For 20 crystals of space group P-42m, formation energy and lattice parameter a were calculated with PET-OMat-S+D3(BJ) using UPET. The results are given below. Mean atomic masses are derived from the formulas, not from the calculations.

| crystal | mean atomic mass (u) | formation energy (eV/atom) | a (Å) |
|---|---|---|---|
| Ga5CuTe8 | 102.4 | -0.2608 | 5.8891 |
| In4SbAs2P | 95.2 | -0.1132 | 6.1747 |
| CdHg3I8 | 144.1 | -0.6355 | 6.2644 |
| AlGaIn2P4 | 56.3 | -0.3240 | 5.6537 |
| Zn4Te2SeS | 78.5 | -0.5359 | 5.8188 |
| CdHg3Br8 | 112.8 | -0.7676 | 5.9450 |
| In4Sb2AsP | 101.1 | -0.0728 | 6.2763 |
| Cd4TeSe2S | 95.9 | -0.5184 | 6.1562 |
| Al4SbAs2P | 51.3 | -0.3267 | 5.7365 |
| Zn4TeSe2S | 72.4 | -0.6129 | 5.6985 |
| Al4Sb2AsP | 57.2 | -0.2290 | 5.8459 |
| AlGa2BN4 | 29.2 | -0.8323 | 4.2606 |
| Hg4TeSe2S | 140.0 | -0.1354 | 6.2133 |
| Cu2HgI4 | 119.3 | -0.4105 | 5.9997 |
| Ag2HgI4 | 132.0 | -0.4703 | 6.3331 |
| CdHg3Cl8 | 83.1 | -0.9175 | 5.9781 |
| AlGaIn2As4 | 78.3 | -0.2414 | 5.8820 |
| Ga5CuSe8 | 74.6 | -0.5308 | 5.4436 |
| Mg4Te2SeS | 57.9 | -1.0555 | 6.1011 |
| Hg4Te2SeS | 146.1 | -0.1154 | 6.3106 |

Crystals with a larger lattice parameter a tend to have a higher mean atomic mass as well. In4SbAs2P and CdHg3Br8 do not follow this tendency. In4SbAs2P has the larger lattice parameter a (6.1747 Å against 5.9450 Å), but its mean atomic mass is lower (95.2 u against 112.8 u). Of the crystals listed, 5 contain gallium. Their mean lattice parameter a is 5.4258 Å, against 6.0568 Å for the others.